The table lists maximum atomic spin moment and change in volume per atom for 10 point defects in crystals that contain iron. All values were calculated at the PBEsol level with the unnamed code.

| crystal | crystal structure | defect | max. spin moment of an atom (μB) | change in volume (%) |
|---|---|---|---|---|
| FeCu2SnS4 | Fmm2 | Ag-doped, cell of 32 atoms | 2.83 | 1.692 |
| GaFe3 | Cu3Au type | Cd-doped, cell of 32 atoms | 2.38 | 1.505 |
| FeGe | P2_13 | Ru-doped, cell of 32 atoms | 1.25 | 1.290 |
| FeNi3 | Cu3Au type | 11.1% Ti | 2.90 | 0.821 |
| Fe7Co4Ni3 | P4/mmm | 14.3% Zn | 2.76 | 0.790 |
| Fe | bcc | Zn-doped, cell of 32 atoms | 2.18 | 0.489 |
| FeSb3 | Im-3 | Cu-doped, cell of 32 atoms | 0.87 | 0.356 |
| Fe8Co3Ni | Pm-3m | Ge-doped, cell of 24 atoms | 2.68 | 0.250 |
| YFe3 | R-3m | 3.7% Co | 2.04 | 0.168 |
| Fe4Ni7Pt5 | Cmm2 | 20% Ir | 3.03 | −0.639 |

There is no evident relation between change in volume per atom and maximum atomic spin moment among these crystals. Change in volume per atom ranges from −0.639 % for Fe4Ni7Pt5 with 20% Ir to 1.692 % for Ag-doped FeCu2SnS4.